**Calculated longitudinal speed of sound, shear modulus and net spin moment per atom of crystals of three elements**

Using PBE in the unnamed plane-wave code, we obtained the longitudinal speed of sound, shear modulus and net spin moment per atom of 6 crystals of three elements. The table shows them.

```json
[
  {"crystal": "K2NiO2 (I4/mmm)", "longitudinal speed of sound (km/s)": 4.17, "shear modulus (GPa)": 15, "net moment per atom (μB)": 0.400},
  {"crystal": "BaEuO2 (P4/mmm)", "longitudinal speed of sound (km/s)": 4.45, "shear modulus (GPa)": 45, "net moment per atom (μB)": 1.749},
  {"crystal": "TiCo2Sn (Heusler)", "longitudinal speed of sound (km/s)": 5.68, "shear modulus (GPa)": 78, "net moment per atom (μB)": 0.500},
  {"crystal": "TiCo2Mo (Heusler)", "longitudinal speed of sound (km/s)": 6.00, "shear modulus (GPa)": 69, "net moment per atom (μB)": 0.900},
  {"crystal": "Zn2NiO3 (P-3m1)", "longitudinal speed of sound (km/s)": 6.21, "shear modulus (GPa)": 63, "net moment per atom (μB)": 0.000},
  {"crystal": "NbCrO4 (Cmmm)", "longitudinal speed of sound (km/s)": 8.07, "shear modulus (GPa)": 100, "net moment per atom (μB)": 0.500}
]
```

The longitudinal speed of sound does not follow the net spin moment per atom in any clear way here. The net spin moment per atom is largest for BaEuO2, at 1.749 μB, and smallest for Zn2NiO3, at 0.000 μB.